Below are maximum atomic spin moments for 13 crystals that contain niobium. The values come from PBE calculations run in FLEUR. Geometries were taken from PBEsol relaxations done before these calculations. Mean atomic mass is a property of the formula, not a result of these runs.

| crystal | max. spin moment of an atom (μB) | mean atomic mass (u) |
|---|---|---|
| DyNbS4 (I-4m2) | 4.9 | 64 |
| NbMnO4 (Cmmm) | 3.4 | 35 |
| NbFe3 (Fm-3m) | 2.5 | 65 |
| NbCr4N5 (Immm) | 2.3 | 37 |
| Ti2Nb2CoRu3 (Fmmm) | 1.4 | 80 |
| NbVO4 (Pmn2_1) | 1.4 | 35 |
| TiNbCoRu (Imma) | 1.3 | 75 |
| NbCoSb (half-Heusler) | 0.9 | 91 |
| Sr2NbRuO6 (P4/mbm) | 0.7 | 47 |
| NbMn (Cmmm) | 0.7 | 74 |
| NbCoNiRu (Pmmm) | 0.7 | 78 |
| NbCoNiIr (Pmmm) | 0.5 | 101 |
| TiNbO4 (I-4m2) | 0.4 | 34 |

Of all entries, DyNbS4 shows the largest maximum atomic spin moment (4.9 μB) and TiNbO4 the smallest (0.4 μB). Across these crystals, mean atomic mass does not follow maximum atomic spin moment in any clear way.